Computed change in volume per atom, substitution energy and distance to the site's neighbours for point defects in crystals that contain silver

All change in volume per atom, substitution energy and distance to the site's neighbours values for the 9 point defects in crystals that contain silver below were calculated in MACE at the MACE-MPA-0 level.

```
crystal       crystal structure                                                              defect  change in volume (%)  substitution energy (eV)  mean distance to neighbours (Å)
La3Ag4Sn4                  Immm                                          Ba-doped, cell of 33 atoms                 1.180                     0.646                             3.46
Ag3Pt                Cu3Au type                                          Au-doped, cell of 32 atoms                 0.457                    -0.200                             2.92
Ta2Al5Ag                 P4/mmm                                          Ga-doped, cell of 32 atoms                -0.021                     0.181                             2.85
GaAgTe2                   I-42d                                          Ti-doped, cell of 32 atoms                 0.326                    -0.143                             2.67
Ga2Ag2Te3S                   C2                                          As-doped, cell of 32 atoms                -1.444                     0.766                             2.55
Ga2AgAsSe2                I-4m2                                          Zn-doped, cell of 30 atoms                -0.111                     0.274                             2.48
Ag2HgSiSe2S2                 C2                                          As-doped, cell of 32 atoms                -0.277                     0.918                             2.35
LiAgOs2O6                   R32                                           C-doped, cell of 40 atoms                 0.801                     2.663                             2.10
Ag2O                   P4_2/nnm  H-doped, −1.6% biaxial strain in the (001) plane, cell of 24 atoms                -3.279                     1.051                             1.82
```

Among the entries, Ba-doped La3Ag4Sn4 has the largest distance to the site's neighbours at 3.46 Å, while H-doped Ag2O has the smallest, at 1.82 Å. There is a general tendency for the distance to the site's neighbours to be smaller in crystals whose substitution energy is higher. Ba-doped La3Ag4Sn4 and Ti-doped GaAgTe2 go against this: Ba-doped La3Ag4Sn4 has the higher substitution energy of the two (0.646 eV against -0.143 eV), yet its distance to the site's neighbours is larger (3.46 Å against 2.67 Å).

The energies listed are for neutral defects, where atoms are exchanged with the pure elements.